**Table of distance to the site's neighbours and change in volume per atom for point defects in crystals that contain hydrogen**

Each of the 15 point defects in crystals that contain hydrogen in the table has its distance to the site's neighbours and change in volume per atom listed, as calculated with PET-MAD-S 1.6 in UPET 0.3.1.

| crystal | crystal structure | defect | mean distance to neighbours (Å) | change in volume (%) |
|---|---|---|---|---|
| V2H | I4_1/amd | 12.5% Ni | 1.735 | -2.8 |
| LiH | R-3m | Zn-doped, −2.4% biaxial strain in the (111) plane, cell of 54 atoms | 1.875 | 0.1 |
| MgNiH2 | P4/mmm | 12.5% Zn, +1% biaxial strain in the (001) plane | 1.893 | 5.9 |
| TiH2 | fluorite | O-doped, cell of 24 atoms | 1.962 | 2.5 |
| MgH2SeO5 | C2/c | Ga-doped, cell of 36 atoms | 2.002 | -1.9 |
| SrCuH3 | cubic perovskite | Cd-doped, cell of 40 atoms | 2.048 | 3.3 |
| ScH2 | fluorite | 3.12% O | 2.072 | 0.8 |
| MoH | P4_2/mmc | 6.25% F | 2.130 | 2.8 |
| BaGaGeH | Cm | 25% La, +4.5% biaxial strain in the (11-20) plane | 2.380 | -1.4 |
| SrGaGeH | P3m1 | La-doped, cell of 36 atoms | 2.403 | -0.8 |
| Hf2HC | R-3m | F-doped, cell of 28 atoms | 2.405 | 1.0 |
| Ca2NiH4 | Cmmm | Li-doped, cell of 28 atoms | 2.454 | -1.6 |
| RbGaSbH | P3m1 | Si-doped, cell of 36 atoms | 2.469 | -1.6 |
| Mg2AsH | P4/mmm | Ge-doped, cell of 32 atoms | 2.762 | 0.5 |
| Sr2AsH | P4/mmm | Ge-doped, −1% biaxial strain in the (001) plane, cell of 32 atoms | 3.253 | -0.6 |

Sorting the crystals by distance to the site's neighbours leaves the changes in volume per atom without a clear trend.